Poisson's ratio and longitudinal speed of sound of crystals of three elements

For 17 crystals of three elements, Poisson's ratio and longitudinal speed of sound were calculated with PET-OMat-S, using UPET. The results are tabulated below.

```
crystal,structure,Poisson's ratio,longitudinal speed of sound (km/s)
AlCuIr,half-Heusler,0.4901,4.00
NiPdGe,P3m1,0.4157,3.79
K2PtF4,Fmmm,0.4072,3.34
MgMnBi,half-Heusler,0.4019,2.81
Pd6SiGe2,P-6,0.3714,4.56
HfTa2N3,P2/m,0.3706,5.17
HfInN2,P4/mmm,0.3513,5.03
CoRuSi2,P4mm,0.3319,6.42
TaNbC2,Pmm2,0.3301,6.20
TiTaIr2,P4/mmm,0.3283,4.73
Fe3TeO6,R3,0.3165,5.80
HgPb3Te4,Pm-3m,0.3074,2.73
CaZrAl8,C2/m,0.2950,5.98
Al4CuRu,P4/mmm,0.2908,6.19
Fe3CoB4,Pc,0.2765,7.80
Al4AsP3,Amm2,0.2619,7.21
Mg6SiGe2,Immm,0.2095,6.44
```

A higher Poisson's ratio generally goes with a lower longitudinal speed of sound, though not in every case. HfTa2N3 and HgPb3Te4 go against this tendency. HfTa2N3 has the higher Poisson's ratio (0.3706 against 0.3074), yet its longitudinal speed of sound is higher: 5.17 km/s against 2.73 km/s. The same break in the trend shows for AlCuIr and MgMnBi. The Poisson's ratio of AlCuIr is higher, 0.4901 against 0.4019, while its longitudinal speed of sound (4.00 km/s) is higher than that of MgMnBi (2.81 km/s).